For 8 crystals of space group P2/c that contain oxygen, the band gap on the k-point mesh, formation energy and volume per atom are given in the following table. The values were obtained from calculations with PBE+U in VASP. A gap below 0.1 eV counts as zero.

```
crystal   gap on the k-point mesh (eV)  formation energy (eV/atom)  volume per atom (Å³)
CsV2FeO7                          2.22                       -2.21                  14.2
RbV2NiO7                          0.35                       -2.04                  13.1
KV2NiO7                           0.34                       -2.04                  12.6
CaNi2O4                           0.34                       -1.69                  11.5
RbV2FeO7                          2.21                       -2.21                  13.4
NaV2FeO7                          2.21                       -2.17                  13.0
Cr4PbO9                           0.46                       -1.84                  10.9
KV2FeO7                           2.21                       -2.21                  12.9
```

Of all crystals in the table, CsV2FeO7 has the largest volume per atom, 14.2 Å³, while Cr4PbO9 has the smallest volume per atom, 10.9 Å³. In general, the volume per atom tends to be smaller where the formation energy is higher. This is a tendency, not a strict rule. An exception to this tendency is formed by RbV2NiO7 and KV2FeO7. The formation energy of RbV2NiO7 is higher (-2.04 eV/atom against -2.21 eV/atom), yet its volume per atom (13.1 Å³) is larger than that of KV2FeO7 (12.9 Å³).